### Worked example: the maximum gap near the Fermi level and maximum atomic spin moment of bismuth-doped crystals

We begin with a table of 11 bismuth-doped crystals. It shows the maximum gap near the Fermi level and maximum atomic spin moment of each crystal, calculated in the unnamed code with r2SCAN+rVV10. The crystal structures used here had previously been relaxed with r2SCAN.

| crystal | crystal structure | defect | max. gap near the Fermi level (eV) | max. spin moment of an atom (μB) |
|---|---|---|---|---|
| WMoSe2S2 | – | Bi-doped, sheet, cell of 36 atoms | 1.11 | 0.14 |
| Ag2SO3 | P2_1/c | Bi-doped, cell of 48 atoms | 2.08 | 0.15 |
| Ge2SnO6 | C2/c | Bi-doped, cell of 36 atoms | 1.98 | 0.18 |
| KAuS | Cmcm | Bi-doped, cell of 24 atoms | 1.28 | 0.20 |
| SiO2 | C2/c | Bi-doped, cell of 24 atoms | 4.13 | 0.24 |
| Y2Si2O7 | P2_1/m | Bi-doped, cell of 44 atoms | 3.62 | 0.24 |
| Mg2Cd3Se5 | I-4m2 | Bi-doped, cell of 50 atoms | 0.94 | 0.29 |
| MgSe | wurtzite | Bi-doped, cell of 72 atoms | 1.80 | 0.32 |
| GeNi2O4 | spinel | Bi-doped, cell of 28 atoms | 1.75 | 1.66 |
| MnS | I-4m2 | Bi-doped, cell of 32 atoms | 1.54 | 4.13 |
| MnF2 | P4_2/mnm | Bi-doped, cell of 24 atoms | 1.44 | 4.25 |

Knowing the maximum atomic spin moment of a crystal in this table does not allow a reliable guess at its maximum gap near the Fermi level. Among these crystals, the maximum atomic spin moment is largest for Bi-doped MnF2 and smallest for Bi-doped WMoSe2S2, with values of 4.25 μB and 0.14 μB respectively.